**Crystals that contain tin: elastic constant C44, elastic constant C33, elastic constant C13 and Debye temperature**

For 10 crystals that contain tin, we calculated the elastic constant C44, elastic constant C33, elastic constant C13 and Debye temperature with PBEsol as implemented in the unnamed plane-wave code.

| crystal | C44 (GPa) | C33 (GPa) | C13 (GPa) | elastic Debye temperature (K) |
|---|---|---|---|---|
| Mg2GeSnAs4 (I-4) | 32.89 | 68.0 | 44.68 | 260.08 |
| Sn2TeS3 (R-3m) | 21.17 | 80.5 | 23.15 | 223.30 |
| GeSnS2 (R-3m) | 62.12 | 103.3 | 50.36 | 342.51 |
| Th5Sn3 (P6_3/mcm) | 30.59 | 130.0 | 35.16 | 199.83 |
| Sn5Te4Se (I4/mmm) | 15.46 | 134.0 | 4.82 | 222.69 |
| AgAuSn2 (P-3m1) | 30.04 | 143.7 | 54.70 | 175.69 |
| ZnNiSn2 (P-3m1) | 47.01 | 161.4 | 52.24 | 279.40 |
| Cu3Ag3Sn2 (P-6m2) | 43.85 | 169.7 | 89.34 | 251.81 |
| NiAuSnSb (P3m1) | 40.06 | 183.8 | 76.70 | 236.07 |
| NiPd2Sn (P4/mmm) | 84.70 | 259.1 | 142.39 | 350.49 |

NiPd2Sn shows the highest elastic constant C33, 259.1 GPa. At the other end, Mg2GeSnAs4 has the lowest elastic constant C33, 68.0 GPa. In most cases, the crystals with the higher elastic constant C33 also have the higher elastic constant C13.

Sn5Te4Se and Mg2GeSnAs4 run against this tendency. Sn5Te4Se has the higher elastic constant C33 of the two (134.0 GPa against 68.0 GPa), yet its elastic constant C13 is lower (4.82 GPa against 44.68 GPa). The 3 crystals that contain nickel have a mean elastic constant C33 of 201.4 GPa, compared with 118.5 GPa for the others.